What we had here were 10 crystals that contain ruthenium, and for each of them we calculated the density and volume per atom with PBE, using the unnamed plane-wave code.

```
crystal,structure,density (g/cm³),volume per atom (Å³)
NiRu3Si8,Pm-3m,5.5,14.74
Sr2RuPbO6,I4/m,6.7,14.46
CoNiRuGe6,P3m1,7.5,16.14
Al6NiRh3Ru2,Pmmm,7.6,13.31
CdRuBiP,R3m,8.5,22.08
ZrNb2Ru2N5,Imm2,8.6,10.63
Al12Ni2Rh6Ir3Ru,Fmm2,9.0,13.36
Ru2SbP,Pmn2_1,9.3,15.91
TiTaRu2,P2/m,11.3,15.83
Pt5RuSi5Ge,Pm,12.0,14.83
```

Knowing the density of a crystal in this set told us little about its volume per atom. We used the relation that density equals the mean atomic mass over the volume per atom. Taking mass in u and volume in Å³, a factor of 1.6605 converts the result to g/cm³.